For 10 point defects in crystals that contain oxygen, the change in volume per atom and distance to the site's neighbours given below were calculated with AM05 using SIESTA.

```
crystal  crystal structure                      defect  change in volume (%)  mean distance to neighbours (Å)
RuO2                rutile                      25% Co                -4.118                           1.9035
CdO              rock salt                      25% Cr                -3.963                           2.3094
BaNbO3            P6_3/mmc  La-doped, cell of 30 atoms                -0.922                           2.9150
TiNbO4                Imm2                     12.5% N                -0.898                           1.9571
ZnBeO2               I-42d  Al-doped, cell of 32 atoms                 0.848                           1.8396
CoPtO2                R-3m                    14.3% Ag                 1.028                           2.1028
SrTiO3                Amm2                    16.7% Nb                 1.541                           1.9727
Na3CuO2               Ibam  Cd-doped, cell of 24 atoms                 1.920                           2.3709
NaTi2O3              P-3m1                     8.33% F                 2.244                           2.2880
SiGe3O8               P2/m                     6.25% F                 4.012                           2.0427
```

Among these crystals the change in volume per atom is largest for SiGe3O8 with 6.25% F (4.012 %) and smallest for RuO2 with 25% Co (-4.118 %). Distance to the site's neighbours and change in volume per atom are not clearly related in these crystals. The distance to the site's neighbours of CdO with 25% Cr (2.3094 Å) is close to that of NaTi2O3 with 8.33% F (2.2880 Å), while the change in volume per atom is -3.963 % and 2.244 % respectively.